This table gives the distance to the site's neighbours and substitution energy of 17 arsenic-doped crystals that contain selenium as calculated with PET-OMat-S in UPET.

| crystal | crystal structure | defect | mean distance to neighbours (Å) | substitution energy (eV) |
|---|---|---|---|---|
| Cd3Se2S | Cm | As-doped, cell of 36 atoms | 2.589 | 1.7 |
| BiSbTe2Se | – | As-doped, sheet, cell of 20 atoms | 3.035 | 0.9 |
| NaPt2Se3 | P6_3mc | As-doped, cell of 24 atoms | 2.477 | 0.8 |
| Zn3Cd3Se2S4 | P3m1 | As-doped, cell of 36 atoms | 2.522 | 2.1 |
| Mg3SeS2 | P3m1 | As-doped, cell of 24 atoms | 2.586 | 3.2 |
| Sb2TeSe2 | – | As-doped, sheet, cell of 35 atoms | 2.977 | 0.8 |
| BaMgSe2 | R-3m | As-doped, cell of 28 atoms | 2.811 | 2.4 |
| Ge4TeSe2S | R3m | As-doped, cell of 32 atoms | 2.606 | 0.7 |
| Sr5TeSe4 | I4/m | As-doped, cell of 40 atoms | 3.113 | 2.4 |
| Sn3Te2Se | P-3m1 | As-doped, −0.75% biaxial strain in the (0001) plane, cell of 24 atoms | 2.947 | 0.8 |
| Cd4Se3S | P-43m | As-doped, cell of 32 atoms | 2.601 | 1.8 |
| Sn2SeS3 | Ima2 | As-doped, cell of 24 atoms | 2.718 | 1.4 |
| Ga4FeAgSe8 | C2 | As-doped, cell of 28 atoms | 2.536 | 1.1 |
| Sc2TeSe2 | – | As-doped, sheet, cell of 35 atoms | 2.858 | 0.7 |
| La3CuGeSe7 | P6_3 | As-doped, cell of 24 atoms | 2.353 | 1.9 |
| GeSb2Se4 | – | As-doped, sheet, cell of 28 atoms | 2.601 | 1.1 |
| Zr2Hf2Si4Se3S | I4mm | As-doped, cell of 48 atoms | 2.710 | 0.0 |

Of all crystals in the table, As-doped Mg3SeS2 has the highest substitution energy, at 3.2 eV, and As-doped Zr2Hf2Si4Se3S the lowest, at 0.0 eV. The substitution energy and the distance to the site's neighbours show no clear relation in this table.

The energies listed are for neutral defects, where atoms are exchanged with the pure elements.